The table lists the effective hole mass and band gap of 10 crystals that contain lanthanum, calculated with PBEsol in FLEUR. The structures were relaxed beforehand with r2SCAN. The column for mean atomic mass is derived from the formula alone.

| crystal | mean atomic mass (u) | hole mass (mₑ) | band gap (eV) |
|---|---|---|---|
| LaScAl2O6 (P-3m1) | 33.38 | 1.615 | 3.5 |
| La2HSe2F (P-6m2) | 75.96 | 0.962 | 1.7 |
| LaTeCl (P4/nmm) | 100.65 | 0.719 | 0.6 |
| NaLi2LaSb2 (P-3m1) | 69.88 | 0.329 | 0.3 |
| La2HS2F (P-6m2) | 60.32 | 0.999 | 1.9 |
| NaLi2LaP2 (P-3m1) | 39.62 | 0.466 | 0.7 |
| La2HSeSF (P3m1) | 68.14 | 1.214 | 1.8 |
| LaTaSn2O6 (Fm-3m) | 65.33 | 0.427 | 1.2 |
| La2Se2S (P-3m1) | 93.56 | 0.380 | 1.7 |
| LaScAl2O6 (P4/mmm) | 33.38 | 0.779 | 2.0 |

The effective hole mass is largest for LaScAl2O6 (P-3m1) (1.615 mₑ) and smallest for NaLi2LaSb2 (0.329 mₑ). Crystals with a larger band gap mostly have a larger effective hole mass. Compare La2Se2S and LaTeCl: the band gap is 1.7 eV against 0.6 eV, the effective hole mass 0.380 mₑ against 0.719 mₑ, so La2Se2S combines a larger band gap with an effective hole mass that is smaller. The tendency also fails for LaScAl2O6 (P4/mmm) and La2HSeSF. Although the band gap of LaScAl2O6 (P4/mmm) is larger (2.0 eV against 1.8 eV), its effective hole mass is smaller (0.779 mₑ against 1.214 mₑ for La2HSeSF). Mean effective hole mass: 1.058 mₑ for the 3 crystals that contain fluorine, 0.674 mₑ for the rest.